Crystals of space group P4/nmm compared by density and volume per atom

Here are 8 crystals of space group P4/nmm. Their density and volume per atom were calculated with r2SCAN in VASP. Only the mean atomic mass is not a calculated value. It follows from the formula.

```
crystal	density (g/cm³)	mean atomic mass (u)	volume per atom (Å³)
NaGaSi	3.239	40.27	20.6
NbCrN	7.936	52.97	11.1
LaCu2Sn2	7.784	100.68	21.5
Na2BrCl	2.791	40.33	24.0
MgZnO2	5.304	30.42	9.5
ZnAu	13.434	131.18	16.2
LiBe2Ge2	3.937	34.04	14.4
Cu2Si	6.774	51.73	12.7
```

- Crystals with a higher mean atomic mass mostly have a higher density too.
- Na2BrCl breaks the pattern relative to MgZnO2, with a higher mean atomic mass (40.33 u vs 30.42 u) but a lower density (2.791 g/cm³ vs 5.304 g/cm³).
- Density is mean atomic mass over volume per atom. The volume per atom is 24.0 Å³ for Na2BrCl and 9.5 Å³ for MgZnO2, and that difference is large enough to make Na2BrCl less dense despite its heavier atoms.